Mean nearest-neighbour distance and density of crystals that contain scandium

Calculated mean nearest-neighbour distance and density of 12 crystals that contain scandium (rev-vdW-DF2, VASP 6.6.1). Unlike the other columns, the mean atomic mass is taken from the formula.

```
crystal              mean nearest-neighbour distance (Å)  mean atomic mass (u)  density (g/cm³)
ScGa2BN4 (P-6m2)                                   1.842                  31.4             3.45
ScInPCl (P4mm)                                     2.753                  56.5             3.55
ScInPBr (P4mm)                                     2.801                  67.7             4.05
Sc3InB (Pm-3m)                                     2.522                  52.1             4.28
Sc3InN (Pm-3m)                                     2.405                  52.7             5.00
Sc2GeSb2Se7 (P-3m1)                                2.761                  79.9             5.24
Sc4Te5Se (R-3m)                                    2.852                  89.7             5.28
Sc2Ge2Te5 (P3m1)                                   2.843                  97.0             5.64
ScAuAsCl (P3m1)                                    2.576                  88.1             5.88
YScIn2N4 (R3m)                                     2.324                  52.4             6.77
ScGeBi3Te7 (P3m1)                                  3.013                 136.5             6.99
ScNbPb2O6 (Pmm2)                                   2.053                  64.8             7.76
```

Crystals with a higher mean atomic mass mostly have a larger mean nearest-neighbour distance. Compared with Sc3InB, ScNbPb2O6 has the higher mean atomic mass (64.8 u against 52.1 u), yet its mean nearest-neighbour distance of 2.053 Å is smaller than the 2.522 Å of Sc3InB. The tendency fails for ScAuAsCl and ScInPBr too: although the mean atomic mass of ScAuAsCl (88.1 u) is higher than that of ScInPBr (67.7 u), its mean nearest-neighbour distance (2.576 Å) is smaller than that of ScInPBr (2.801 Å). At 3.013 Å, the mean nearest-neighbour distance of ScGeBi3Te7 is the largest mean nearest-neighbour distance in the table. At 1.842 Å, that of ScGa2BN4 is the smallest mean nearest-neighbour distance.